### Elastic constant C13, maximum zone-centre phonon frequency without LO shift and elastic constant C33 for a set of crystals of space group P6/mmm

The table below lists the elastic constant C13, maximum zone-centre phonon frequency without LO shift and elastic constant C33 of 11 crystals of space group P6/mmm, all calculated with PET-OMAD-S in UPET 0.3.1.

```
crystal	C13 (GPa)	max. phonon at Γ, no LO shift (cm⁻¹)	C33 (GPa)
KYAu10	94	209.83	201.93
SrSi2	20	416.54	89.23
BaPd5	96	234.38	211.03
ScH2Cl	-3	1345.86	299.03
LaCu5	76	238.77	157.73
KYAg10	57	230.94	143.79
CaLi10Cd	9	453.82	24.54
NaMo3O9	33	837.99	498.91
LiCdC12	-49	1479.25	119.35
LuB2	123	712.58	224.47
LaH2Cl	9	1044.64	171.43
```

As for the maximum zone-centre phonon frequency without LO shift, the two ends of the range are marked by LiCdC12 with 1479.25 cm⁻¹ and by KYAu10 with 209.83 cm⁻¹. Crystals with a higher maximum zone-centre phonon frequency without LO shift tend to have a lower elastic constant C13. Contrary to this tendency, LuB2 has a higher maximum zone-centre phonon frequency without LO shift than KYAg10 (712.58 cm⁻¹ against 230.94 cm⁻¹), while its elastic constant C13 is higher (123 GPa against 57 GPa). A further exception is NaMo3O9. Its maximum zone-centre phonon frequency without LO shift of 837.99 cm⁻¹ is higher than that of CaLi10Cd, which has 453.82 cm⁻¹, but its elastic constant C13 is higher, at 33 GPa compared with 9 GPa.